The following table reports the density, volume per atom and band gap of 13 crystals that contain calcium. All values were computed at the PBE level with VASP.

| crystal | structure | density (g/cm³) | volume per atom (Å³) | band gap (eV) |
|---|---|---|---|---|
| Ca2ZnCdO4 | P4/mmm | 5.1 | 13.1 | 0.000 |
| SrCaMoO4 | I4mm | 5.0 | 13.8 | 0.000 |
| BaCaHf2O6 | P4/mmm | 7.3 | 14.3 | 3.601 |
| BaSr3Ca2Mo2O12 | P-4m2 | 4.9 | 14.6 | 2.049 |
| Ba2Ca2Cu3HgO8 | P4/mmm | 5.9 | 15.5 | 0.000 |
| Ca2MnHgO4 | P4/mmm | 5.0 | 16.6 | 0.531 |
| BaCaO2 | P4/mmm | 4.6 | 18.7 | 2.145 |
| CaAl9Pt2 | P6/mmm | 4.9 | 19.1 | 0.000 |
| CaCd2Ag4Sn | R-3m | 7.8 | 21.8 | 0.000 |
| BaCaLi2Zn2 | Amm2 | 3.5 | 25.4 | 0.000 |
| CaSbCl | Fmmm | 3.9 | 28.0 | 0.000 |
| SrCa3Mg8 | P3m1 | 1.9 | 29.0 | 0.000 |
| CaCdAsCl | P-6m2 | 3.7 | 29.4 | 0.000 |

Among the crystals considered, CaCdAsCl has the largest volume per atom (29.4 Å³) and Ca2ZnCdO4 the smallest (13.1 Å³). In general, a larger volume per atom is accompanied by a lower density. One departure from the trend involves CaCd2Ag4Sn and BaSr3Ca2Mo2O12: CaCd2Ag4Sn has the larger volume per atom of the two (21.8 Å³ versus 14.6 Å³) but the higher density (7.8 g/cm³ versus 4.9 g/cm³). Density equals the mean atomic mass divided by the volume per atom. For CaCd2Ag4Sn, the larger volume per atom is outweighed by a mean atomic mass of 102 u, compared with 43 u for BaSr3Ca2Mo2O12, and CaCd2Ag4Sn is therefore the denser crystal. A further exception is found for Ba2Ca2Cu3HgO8 and SrCaMoO4. Although Ba2Ca2Cu3HgO8 has the larger volume per atom (15.5 Å³ against 13.8 Å³), its density is higher than that of SrCaMoO4 (5.9 g/cm³ against 5.0 g/cm³). A larger volume per atom would by itself lower the density of Ba2Ca2Cu3HgO8. However, its mean atomic mass of 55 u, compared with 41 u for SrCaMoO4, more than compensates, and as density is the mean atomic mass divided by the volume per atom, Ba2Ca2Cu3HgO8 ends up the denser crystal. The 7 crystals that contain oxygen have a mean volume per atom of 15.2 Å³, compared with 25.4 Å³ for the remainder.